### Crystals that contain nickel: degrees of spin polarisation near the Fermi level

For 10 crystals that contain nickel, the degrees of spin polarisation near the Fermi level were calculated with PBE in SIESTA. The values are given below. Geometries: relaxed earlier with PBEsol. Values of mean atomic mass follow directly from the chemical formula.

\begin{tabular}{lrr}
\hline
crystal & mean atomic mass (u) & degree of spin polarisation (\%) \\
\hline
Al5CoNi2CuIr (Pm) & 56.70 & 0.4 \\
MnFeCoNi5 (Pmm2) & 57.90 & 20.9 \\
Na2NiGeO4 (P-3m1) & 30.16 & 28.9 \\
CoNi2Ru (P-6m2) & 69.35 & 34.0 \\
ZnFeNi2 (Pmmm) & 59.65 & 49.6 \\
LaFeNi4 (P-6m2) & 71.59 & 58.1 \\
FeCoNi2 (Cmmm) & 58.04 & 60.3 \\
In2Co3Ni (Amm2) & 77.52 & 66.3 \\
CoNiPdPt (Pm) & 104.78 & 67.2 \\
Co2Ni2Pt (R-3m) & 86.07 & 73.9 \\
\hline
\end{tabular}

A higher degree of spin polarisation near the Fermi level tends to go with a higher mean atomic mass, though not in every case. FeCoNi2 and CoNi2Ru run against this. FeCoNi2 has the higher degree of spin polarisation near the Fermi level (60.3 % against 34.0 %), but its mean atomic mass, 58.04 u, is lower than the 69.35 u of CoNi2Ru. Degree of spin polarisation near the Fermi level: maximum for Co2Ni2Pt (73.9 %), minimum for Al5CoNi2CuIr (0.4 %).